### Results for crystals that contain magnesium: elastic constant C13, maximum zone-centre phonon frequency without LO shift, elastic constant C44 and elastic constant C12

What follows is a table of 8 crystals that contain magnesium together with their elastic constant C13, maximum zone-centre phonon frequency without LO shift, elastic constant C44 and elastic constant C12, each value calculated with SevenNet-0+D3(BJ) in SevenNet 0.13.0.

\begin{tabular}{lrrrrr}
\hline
crystal & structure & C13 (GPa) & max. phonon at Γ, no LO shift (cm⁻¹) & C44 (GPa) & C12 (GPa) \\
\hline
Mg2TiSiO6 & R3 & 89.4 & 733.1 & 79 & 146 \\
Mg2GeSnO6 & R3 & 88.2 & 645.1 & 66 & 133 \\
Mg2PBr & R3m & 16.1 & 424.0 & 5 & 40 \\
Mg4TeSe3 & P3m1 & 33.0 & 307.4 & 15 & 39 \\
Mg2Cd2TeSe3 & P3m1 & 34.1 & 298.7 & 10 & 40 \\
Mg2Zn5Te6S & R3m & 32.1 & 291.2 & 11 & 37 \\
Mg2GaAgSe4 & I-42m & 45.1 & 266.6 & 20 & 45 \\
MgGeBr6 & R3 & 3.9 & 257.3 & 2 & 13 \\
\hline
\end{tabular}

As a broad tendency, the crystals with a higher maximum zone-centre phonon frequency without LO shift are also the ones with a higher elastic constant C12, though not in every case. A counterexample appears with Mg4TeSe3 and Mg2GaAgSe4: with 307.4 cm⁻¹ against 266.6 cm⁻¹, Mg4TeSe3 has the higher maximum zone-centre phonon frequency without LO shift, and still its elastic constant C12 is lower, at 39 GPa compared with 45 GPa. Averaged over the 3 crystals that contain selenium, the maximum zone-centre phonon frequency without LO shift is 290.9 cm⁻¹. For the rest of the table the mean is 470.1 cm⁻¹.